## Calculated longitudinal speed of sound, formation energy and transverse speed of sound for crystals that contain chlorine

For 12 crystals that contain chlorine, the table gives the longitudinal speed of sound, formation energy and transverse speed of sound calculated with PBE in VASP.

```
crystal,structure,longitudinal speed of sound (km/s),formation energy (eV/atom),transverse speed of sound (km/s)
Ag2BrCl,P4/mmm,3.0,-0.247,1.2
Ni3P2Cl2,C2/m,5.1,-0.362,2.6
Ag4BrCl3,Pm-3m,3.0,-0.426,1.1
KHgCl3,cubic perovskite,3.3,-1.108,1.5
Sr2P2CCl2,C2/m,3.9,-1.191,1.8
K5PS4Cl2,Amm2,3.4,-1.286,1.9
NaLiH4Cl2O2,Cmcm,4.6,-1.355,2.6
Na3LiBr2Cl2,Cmm2,3.2,-1.686,1.3
LiCl,wurtzite,4.7,-1.868,2.3
CsRbCl2,R-3m,2.8,-1.983,1.5
RbKSr2Cl6,Cmmm,3.6,-2.284,1.9
Ba3CaCl8,Pm-3m,3.7,-2.540,1.7
```

For this set of crystals, transverse speed of sound and formation energy vary without any clear connection.